The table lists 9 films with (10-10) faces with their maximum atomic spin moment and density of states near the Fermi level, calculated with r2SCAN in VASP 6.6.1. Relaxation of the structures had been done with PBEsol in advance.

| crystal | crystal structure | film | max. spin moment of an atom (μB) | DOS within 0.2 eV of the Fermi level (states/eV per atom) |
|---|---|---|---|---|
| Mn3Ga(10-10) | P6_3/mmc | 4.4 Å | 3.3 | 0.914 |
| Fe5Si2Ge3(10-10) | – | 7 Å, Si at the surface | 2.6 | 0.518 |
| CoSn(10-10) | P6/mmm | 10.5 Å | 1.4 | 0.625 |
| MnBi(10-10) | NiAs type | 3.7 Å | 3.9 | 0.422 |
| MnSb(10-10) | – | 10 Å, Sb at the surface | 3.7 | 0.393 |
| CrTe(10-10) | NiAs type | 3.5 Å | 3.9 | 0.326 |
| CoPdSn2(10-10) | P-3m1 | 3.4 Å | 1.6 | 0.622 |
| FeGe(10-10) | P6/mmm | 15.6 Å | 2.3 | 0.539 |
| Mn3BiSb2(10-10) | – | 10 Å, Bi at the surface | 3.8 | 0.410 |

- Where the density of states near the Fermi level is higher, the maximum atomic spin moment is mostly smaller.
- Mn3Ga(10-10) and CoPdSn2(10-10) run against this. Mn3Ga(10-10) has the higher density of states near the Fermi level (0.914 states/eV per atom against 0.622 states/eV per atom), but its maximum atomic spin moment, 3.3 μB, is larger than the 1.6 μB of CoPdSn2(10-10).
- The density of states near the Fermi level of Mn3Ga(10-10), 0.914 states/eV per atom, is the highest density of states near the Fermi level in the table. At the other end stands CrTe(10-10) with 0.326 states/eV per atom.